# Maximum atomic spin moment and distance to the site's neighbours computed for point defects in crystals that contain germanium

The table below lists the maximum atomic spin moment and distance to the site's neighbours of 13 point defects in crystals that contain germanium, calculated with PBEsol in the unnamed code.

```
crystal     crystal structure                      defect  max. spin moment of an atom (μB)  mean distance to neighbours (Å)
ZnAg2GeTe4                I-4   V-doped, cell of 32 atoms                             1.270                           2.5511
NiGe                     Pnma                      25% Fe                             0.834                           2.5431
FeCo2Ge               Heusler                    12.5% Ni                             2.853                           2.4978
MgGeAs2                 I-42d  Ta-doped, cell of 32 atoms                             0.369                           2.4623
SiGeO4                   P2_1   P-doped, cell of 24 atoms                             0.357                           2.2457
ZrHfSiGeO8                I-4  Nb-doped, cell of 48 atoms                             0.495                           2.1701
MgSc2GeO6              P2_1/c   N-doped, cell of 40 atoms                             0.553                           2.1146
LiGe2N3                Cmc2_1  Sb-doped, cell of 36 atoms                             0.165                           2.0875
Ge2N2O                 Cmc2_1  In-doped, cell of 40 atoms                             0.185                           2.0648
Al2SiGeO7                  Cm  Sb-doped, cell of 44 atoms                             0.162                           1.9480
Mg2SiGeN4                  Pc  Ga-doped, cell of 32 atoms                             0.127                           1.9201
Si5GeN8                   I-4  Ga-doped, cell of 56 atoms                             0.056                           1.9159
GeSnO4                     Pc  Al-doped, cell of 24 atoms                             0.243                           1.7497
```

Among the crystals considered, FeCo2Ge with 12.5% Ni has the largest maximum atomic spin moment (2.853 μB) and Ga-doped Si5GeN8 the smallest (0.056 μB). The distance to the site's neighbours tends to be larger where the maximum atomic spin moment is larger, although the trend is not strict.

One departure from the trend involves Al-doped GeSnO4 and Sb-doped Al2SiGeO7: Al-doped GeSnO4 has the larger maximum atomic spin moment of the two (0.243 μB versus 0.162 μB) but the smaller distance to the site's neighbours (1.7497 Å versus 1.9480 Å). Separating the 4 crystals that contain nitrogen from the others gives mean values of the maximum atomic spin moment of 0.133 μB and 0.793 μB, respectively.